Data for crystals that contain tungsten: calculated net spin moments per atom

Listed here are 9 crystals that contain tungsten with their net spin moments per atom. These are calculated values, obtained with r2SCAN in the unnamed code, not measurements. The crystal structures were relaxed beforehand with PBEsol, a different method from the one used for the values here. Unlike the other columns, the mean atomic mass was not calculated but simply taken from the formula. Calculations of this kind do not show whether all of these crystals can be made. Some of them exist only on paper.

| crystal | structure | net moment per atom (μB) | mean atomic mass (u) |
|---|---|---|---|
| RuWO5 | P4/nmm | 0.014 | 52.13 |
| TiVW2O8 | Cm | 0.115 | 49.54 |
| Nb2VWO8 | Pm | 0.211 | 45.72 |
| RuWO5 | I4mm | 0.216 | 52.13 |
| NiWO4 | P2/c | 0.333 | 51.09 |
| VWO4 | Cmmm | 0.354 | 49.80 |
| MnCo2WP2 | Pmn2_1 | 0.748 | 69.77 |
| Co2CuW | P3m1 | 0.815 | 91.31 |
| Nb2Fe8WMo | P3m1 | 1.503 | 76.03 |

The net spin moment per atom ranges from 0.014 μB for RuWO5 (P4/nmm) to 1.503 μB for Nb2Fe8WMo. As a rule, crystals with a larger net spin moment per atom also have a higher mean atomic mass, though the tendency is not strict. Compare VWO4 with RuWO5 (P4/nmm): the net spin moment per atom of VWO4 is larger (0.354 μB against 0.014 μB), while its mean atomic mass is lower (49.80 u against 52.13 u). This runs against the tendency. For the 6 crystals that contain oxygen, the mean net spin moment per atom comes to 0.207 μB. The remaining crystals give a mean of 1.022 μB.